**Calculated longitudinal speed of sound and mean nearest-neighbour distance of crystals that contain silicon**

The table below lists the longitudinal speed of sound and mean nearest-neighbour distance of 16 crystals that contain silicon, as calculated with PBEsol in the unnamed code.

| crystal | structure | longitudinal speed of sound (km/s) | mean nearest-neighbour distance (Å) |
|---|---|---|---|
| ZrHfSiGe | P4/mmm | 4.847 | 2.6766 |
| HfZn4SiO8 | I-4 | 5.344 | 1.8301 |
| TiTaSi2 | R-3m | 5.345 | 2.5224 |
| HfTa2SiC4 | P3m1 | 5.376 | 2.0055 |
| Ni2Pd2SiGe | P4mm | 5.562 | 2.3374 |
| MgBeSi2As4 | I-4 | 5.639 | 2.3414 |
| Mg2Zn2SiGeS8 | C2/m | 5.748 | 2.3558 |
| Ni3PtSi4 | Pm | 6.166 | 2.2982 |
| ZrNbSi2 | R-3m | 6.196 | 2.5852 |
| Zn3SiGe2P6 | C2 | 6.255 | 2.3048 |
| Hf2SiSnO8 | I-4m2 | 6.386 | 1.8391 |
| NbPdSi | P-62m | 6.438 | 2.5014 |
| CaCoNiSi2 | I-4m2 | 6.489 | 2.4174 |
| HfTi2MoSi4 | Pm | 6.690 | 2.4803 |
| NiSi2 | fluorite | 6.871 | 2.3335 |
| SiC | C2/m | 11.408 | 1.7481 |

For this set of crystals, knowing the mean nearest-neighbour distance gives little indication of the longitudinal speed of sound. Of all entries, the mean nearest-neighbour distance is largest for ZrHfSiGe and smallest for SiC, the values being 2.6766 Å and 1.7481 Å respectively. These results do not indicate whether every crystal listed can be prepared. Some of them have not been made and exist only in calculations.